The calculations used PBEsol as implemented in VASP 6.6.1. They were carried out for 11 crystals of four elements. The table gives the resulting volume per atom and density.

| crystal | structure | volume per atom (Å³) | density (g/cm³) |
|---|---|---|---|
| TaW2Mo2C5 | P3m1 | 10.45 | 12.72 |
| Ti3TaNb2C6 | P2/m | 10.48 | 7.69 |
| SrZnOsO4 | I4mm | 12.94 | 7.47 |
| TiVCo4Sn2 | P4/mmm | 13.29 | 8.93 |
| La2ScInO6 | R3 | 13.70 | 6.47 |
| AlGa5As2N4 | Cm | 14.27 | 5.64 |
| Al2In2AsN3 | Pm | 15.34 | 5.42 |
| Al2Sb4As3N3 | P3m1 | 20.66 | 5.41 |
| Mg5TeSe3S | Cm | 20.78 | 4.14 |
| HgSnTeSe | P4/mmm | 26.81 | 8.14 |
| GaSb3As3P | R3m | 30.29 | 4.73 |

The volume per atom ranges from 10.45 Å³ for TaW2Mo2C5 to 30.29 Å³ for GaSb3As3P. The density and the volume per atom tend to move in opposite directions. This holds for most entries. HgSnTeSe and AlGa5As2N4 go against this tendency. HgSnTeSe has the higher density, 8.14 g/cm³ against 5.64 g/cm³. Yet its volume per atom is larger, 26.81 Å³ against 14.27 Å³. The mean atomic mass of HgSnTeSe is 131.5 u. For AlGa5As2N4 it is 48.5 u. This difference outweighs the larger volume per atom of HgSnTeSe. As a result, HgSnTeSe is denser than AlGa5As2N4.